Computed data for crystals that contain sulfur: density, electronic permittivity and static permittivity

Listed below are the density, electronic permittivity and static permittivity of 6 crystals that contain sulfur. All values were calculated with r2SCAN+D3(BJ) in the unnamed code. Calculations of this kind do not establish that each of these crystals can be prepared, and some are purely hypothetical.

```
crystal,structure,density (g/cm³),electronic relative permittivity,static relative permittivity
Zn4CdSe4S,Imm2,5.250,6.2,9.30
MoS2,P6_3/mmc,4.951,11.8,11.93
CuBS2,I-42d,4.150,7.8,9.00
Zn2AlCuS4,I-42m,3.886,5.7,8.18
Mg4CdSe4S,Imm2,3.613,4.5,7.00
Ca2AlAgS4,I-42m,2.791,4.3,6.97
```

The density ranges from 2.791 g/cm³ for Ca2AlAgS4 to 5.250 g/cm³ for Zn4CdSe4S. Where the density is higher, the static permittivity is mostly higher as well. Compared with MoS2, Zn4CdSe4S has the higher density (5.250 g/cm³ against 4.951 g/cm³), yet its static permittivity is lower, at 9.30 against 11.93.